The table lists 9 crystals of space group Pmm2 that contain selenium. For each crystal it gives the lattice parameter a and band gap. All values were calculated with WC in SIESTA.

```
crystal      a (Å)  band gap (eV)
Zn2Cd2Te3Se   4.38           0.68
MgZnTeSe      4.26           1.31
Cd4TeSe3      4.39           0.40
Zn4TeSe2S     4.05           0.93
Sn4TeSe2S     4.25           0.00
CsGaSeO       3.42           0.00
Mg2Zn2Te3Se   4.36           1.38
SnPb3Se2S2    4.24           0.00
CdHgTeSe      4.49           0.00
```

The lattice parameter a does not follow the band gap in any clear way here. CdHgTeSe has the largest lattice parameter a in the table, at 4.49 Å. CsGaSeO has the smallest, at 3.42 Å.